This table covers 11 crystals that contain cadmium. Their minimum direct gaps come from PBE calculations run in SIESTA 5.4.2. The geometries used here were relaxed with r2SCAN in an earlier step. Unlike the other columns, the mean atomic mass follows directly from the formula.

| crystal | mean atomic mass (u) | minimum direct gap (eV) |
|---|---|---|
| CdPbTe2 (I4/mcm) | 143.7 | 0.4 |
| CdPbSe2 (I4/mcm) | 119.4 | 0.2 |
| BaSrCd4As4 (P-3m1) | 97.4 | 0.2 |
| CdPbS2 (I4/mcm) | 95.9 | 0.2 |
| BaCd2P2 (P-3m1) | 84.8 | 0.8 |
| Cd2SiSnO6 (R3) | 46.8 | 1.8 |
| MgZn3Cd2O6 (P31m) | 45.1 | 0.8 |
| Mg3Zn2Cd3O8 (Pmm2) | 41.8 | 1.1 |
| MgZrCdGeO6 (R3) | 39.7 | 3.1 |
| Mg4Cd3O7 (R-3m) | 39.0 | 0.8 |
| MgCdSiGeO6 (R3) | 33.3 | 2.7 |

In most pairs, the crystal with the higher mean atomic mass has the smaller minimum direct gap. The tendency fails for Cd2SiSnO6 and Mg4Cd3O7. Although Cd2SiSnO6 has the higher mean atomic mass, 46.8 u against 39.0 u, its minimum direct gap of 1.8 eV is larger than the 0.8 eV of Mg4Cd3O7. For MgZrCdGeO6, the mean atomic mass is 39.7 u and the minimum direct gap 3.1 eV. For Mg4Cd3O7, these are 39.0 u and 0.8 eV, close in the first but not in the second.